# Lattice parameter b, lattice parameter a and density of crystals of space group C222

We calculate the lattice parameter b, lattice parameter a and density of 18 crystals of space group C222. We use rigid-ion Morse and run the calculations in LAMMPS. The table below shows the results. The formula fixes the mean atomic mass. The calculations do not produce it.

\begin{tabular}{lrrrr}
\hline
crystal & b (Å) & mean atomic mass (u) & a (Å) & density (g/cm³) \\
\hline
GeSn3O8 & 9.8521 & 46 & 5.496 & 6.2 \\
TiSn3O8 & 9.9525 & 44 & 5.546 & 5.8 \\
Ge2SnO6 & 10.1035 & 40 & 5.460 & 3.5 \\
Ge3SnO8 & 9.5299 & 39 & 5.248 & 5.9 \\
Zr3TiO8 & 10.0522 & 37 & 5.683 & 4.6 \\
MgZn5O6 & 13.6305 & 37 & 4.545 & 5.3 \\
Zr2TiO6 & 10.2537 & 36 & 6.343 & 2.4 \\
Ti2SnO6 & 10.2391 & 34 & 5.661 & 2.8 \\
MgZn2O3 & 13.6626 & 34 & 4.556 & 4.8 \\
Ti3SnO8 & 9.8014 & 33 & 5.390 & 4.6 \\
TiGe2O6 & 9.6309 & 32 & 5.443 & 3.0 \\
ZrTi2O6 & 10.5767 & 31 & 5.669 & 2.4 \\
ZrTi3O8 & 9.8938 & 30 & 5.430 & 4.1 \\
Ti2GeO6 & 9.5522 & 29 & 5.629 & 2.6 \\
Si4GeSnO12 & 9.4110 & 28 & 5.119 & 2.9 \\
ZrSi2O6 & 10.2004 & 27 & 5.138 & 2.5 \\
ZrSi4GeO12 & 9.4810 & 26 & 5.130 & 2.7 \\
Si2GeO6 & 9.1490 & 25 & 5.099 & 2.8 \\
\hline
\end{tabular}

The mean density is 2.7 g/cm³ for the 4 crystals that contain silicon and 4.1 g/cm³ for all others. Crystals with a higher density mostly have a higher mean atomic mass as well. An exception is Si4GeSnO12 against Zr2TiO6: Si4GeSnO12 has the higher density of the two (2.9 g/cm³ against 2.4 g/cm³), yet its mean atomic mass of 28 u is lower than that of Zr2TiO6 (36 u). The atoms of Zr2TiO6 are heavier, yet Zr2TiO6 is the less dense crystal. They take up more room: 24.66 Å³ per atom against 15.80 Å³ for Si4GeSnO12. Density is mean atomic mass over volume per atom, so the larger volume decides the matter. Si2GeO6 and ZrTi2O6 also break the trend. Si2GeO6 has the higher density, 2.8 g/cm³ against 2.4 g/cm³. Yet its mean atomic mass is lower than that of ZrTi2O6, 25 u against 31 u. Compare the volumes per atom: 21.78 Å³ for ZrTi2O6 and 14.89 Å³ for Si2GeO6. The extra room in ZrTi2O6 more than offsets its heavier atoms. That is why ZrTi2O6 is the less dense crystal.